Silicon-doped crystals: calculated change in volume per atom and distance to the site's neighbours

Table 1 gives calculated values of change in volume per atom and distance to the site's neighbours for 13 silicon-doped crystals. The calculations used r2SCAN and were run in VASP.

```
crystal     crystal structure                      defect  change in volume (%)  mean distance to neighbours (Å)
Al4RuMo                  Cmmm  Si-doped, cell of 36 atoms                 -0.43                           2.8269
Al5Co2               P6_3/mmc  Si-doped, cell of 28 atoms                 -0.43                           2.7686
AlGaInSb3                  Cm  Si-doped, cell of 24 atoms                 -1.23                           2.6770
Ge2Sn                    P3m1  Si-doped, cell of 24 atoms                 -0.49                           2.5883
YSc2GaN4                 Pmmm  Si-doped, cell of 32 atoms                  5.51                           2.5114
GaInSb2                  P3m1  Si-doped, cell of 36 atoms                 -2.04                           2.5065
Al4InSb5                  R3m  Si-doped, cell of 30 atoms                 -1.76                           2.4706
Al6SbAs5                 P3m1  Si-doped, cell of 48 atoms                 -0.40                           2.4321
Ga4SbAsP2                Amm2  Si-doped, cell of 32 atoms                 -0.36                           2.4177
Al2SbP                    R3m  Si-doped, cell of 28 atoms                 -2.17                           2.4127
AlCo                CsCl type  Si-doped, cell of 32 atoms                 -0.65                           2.3920
AlBAs2                     Cm  Si-doped, cell of 32 atoms                  2.46                           2.3806
Cu2ZnSnSe4              I-42m  Si-doped, cell of 32 atoms                 -2.20                           2.3333
```

No systematic trend links the distance to the site's neighbours to the change in volume per atom in this set. A similar distance to the site's neighbours does not imply a similar change in volume per atom. Si-doped YSc2GaN4 and Si-doped GaInSb2 have distances to the site's neighbours of 2.5114 Å and 2.5065 Å but changes in volume per atom of 5.51 % and -2.04 %. Averaged over the 3 crystals that contain arsenic, the distance to the site's neighbours is 2.4101 Å. For the rest of the table the mean is 2.5487 Å.